We report here the maximum zone-centre phonon frequency without LO shift and mean nearest-neighbour distance of 7 crystals of space group Cmcm. Each value comes from a PET-OMat-S calculation run in UPET.

```
crystal  max. phonon at Γ, no LO shift (cm⁻¹)  mean nearest-neighbour distance (Å)
Sc2AlN3                                646.29                               2.0974
BaCdSeO                                521.49                               2.5072
YSi                                    334.11                               2.7294
BaSi                                   333.89                               2.9596
VGa                                    294.92                               2.5387
CsCuCl2                                252.29                               2.5864
LaAu                                   111.57                               3.1692
```

The maximum zone-centre phonon frequency without LO shift and the mean nearest-neighbour distance tend to move in opposite directions: a higher maximum zone-centre phonon frequency without LO shift usually comes with a smaller mean nearest-neighbour distance. Against this trend, YSi has a higher maximum zone-centre phonon frequency without LO shift than VGa (334.11 cm⁻¹ versus 294.92 cm⁻¹), and still the mean nearest-neighbour distance of YSi is larger: 2.7294 Å against 2.5387 Å. The maximum zone-centre phonon frequency without LO shift ranges from 111.57 cm⁻¹ for LaAu to 646.29 cm⁻¹ for Sc2AlN3.